On the estimated Vickers hardness, elastic constant C13, Debye temperature and elastic constant C33 of crystals that contain phosphorus

Calculations with PET-OMat-S in UPET 0.3.1 gave the estimated Vickers hardness, elastic constant C13, Debye temperature and elastic constant C33 listed here for 16 crystals that contain phosphorus.

| crystal | structure | estimated Vickers hardness (GPa) | C13 (GPa) | elastic Debye temperature (K) | C33 (GPa) |
|---|---|---|---|---|---|
| GaIn2Sb2P | P3m1 | 3.5 | 23.1 | 223 | 88 |
| Ga4InSb4P | R3m | 3.8 | 23.9 | 237 | 93 |
| Al2In4Sb3P3 | P3m1 | 4.0 | 26.5 | 259 | 101 |
| In3AsPN | P3m1 | 4.1 | 41.0 | 258 | 126 |
| In2AsP | I-42d | 4.4 | 39.9 | 263 | 78 |
| In3AsP2 | I-4m2 | 4.4 | 41.2 | 269 | 79 |
| AlIn4As2P3 | R3m | 4.6 | 30.4 | 286 | 113 |
| Al4In2As3P3 | P3m1 | 5.2 | 36.0 | 347 | 133 |
| AlIn2P3 | I-4m2 | 5.5 | 49.9 | 345 | 96 |
| AlInP2 | R3m | 5.5 | 37.9 | 368 | 136 |
| Ga2InP3 | P3m1 | 6.0 | 34.8 | 359 | 145 |
| Ga5AsP4 | R3m | 7.1 | 32.1 | 396 | 153 |
| Al3GaB2P6 | P31m | 9.4 | 42.7 | 595 | 238 |
| Ga3B2P5 | R3m | 9.6 | 49.5 | 527 | 235 |
| B6Sb5P | P3m1 | 12.8 | 37.9 | 492 | 245 |
| B4AsP3 | I-42m | 21.1 | 65.4 | 885 | 295 |

The lowest Debye temperature in the table belonged to GaIn2Sb2P (223 K), the highest to B4AsP3 (885 K). On the whole, the Debye temperature rose with the estimated Vickers hardness, though not in every case. B6Sb5P and Al3GaB2P6 went against this. B6Sb5P had the higher estimated Vickers hardness, 12.8 GPa against 9.4 GPa, but its Debye temperature, 492 K, was lower than the 595 K of Al3GaB2P6.